**Band gaps of crystals that contain magnesium**

For this exercise we computed the band gaps of 14 crystals that contain magnesium with DD-RSH-CAM, using VASP, and collected the results in the following table. The structures entering these calculations come from an earlier relaxation with r2SCAN. The column with the mean atomic mass is derived from the formula and does not come from the calculations.

```
crystal    structure  band gap (eV)  mean atomic mass (u)
Mg2PN3        Cmc2_1            6.1                    20
Mg2ZnC3N6       C2/m            5.9                    20
MgZnO2           R3m            5.2                    30
MgGaInO4         R3m            5.1                    39
Mg3ZnS4        P-43m            5.0                    33
MgZnS2           R3m            4.7                    38
Mg2SeS         P-4m2            4.6                    40
MgZn3S4        P-43m            4.3                    44
MgZnSe2          R3m            3.6                    62
MgZn3SeS3       P3m1            3.5                    49
Mg2SeS          R-3m            3.2                    40
MgHgTe2        I-42d            1.7                   120
BaMg2As2       P-3m1            1.7                    67
Mg2TeSe         R-3m            1.2                    64
```

As a rule, though not without exceptions, the crystals whose mean atomic mass is higher are those whose band gap is smaller. Contrary to this tendency, MgZnSe2 has a higher mean atomic mass than Mg2SeS (R-3m) (62 u against 40 u), while its band gap is larger (3.6 eV against 3.2 eV).